**Overview of elastic constant C44, isotopically pure lattice thermal conductivity at 300 K and electronic permittivity in crystals that contain oxygen**

For 6 crystals that contain oxygen, the elastic constant C44, isotopically pure lattice thermal conductivity at 300 K and electronic permittivity were calculated with PBEsol using VASP, and the results are given below.

| crystal | C44 (GPa) | lattice thermal conductivity at 300 K, single isotopes (W/(m K)) | electronic relative permittivity |
|---|---|---|---|
| InPO4 (I4_1/amd) | 70 | 7.02 | 3.5 |
| GeO2 (P3_221) | 32 | 6.17 | 3.2 |
| LiAlO2 (R-3m) | 67 | 25.20 | 3.1 |
| AlBO3 (R-3c) | 114 | 42.51 | 3.3 |
| HfO2 (rutile) | 106 | 25.13 | 4.7 |
| MgZnAl4O8 (F-43m) | 141 | 27.25 | 3.3 |

The elastic constant C44 ranges from 32 GPa for GeO2 to 141 GPa for MgZnAl4O8. Where the isotopically pure lattice thermal conductivity at 300 K is higher, the elastic constant C44 is usually higher too. LiAlO2 has a higher isotopically pure lattice thermal conductivity at 300 K than InPO4 (25.20 W/(m K) against 7.02 W/(m K)), yet its elastic constant C44 is lower: 67 GPa against 70 GPa. The mean elastic constant C44 is 107 GPa among the 3 crystals that contain aluminium and 69 GPa among the others.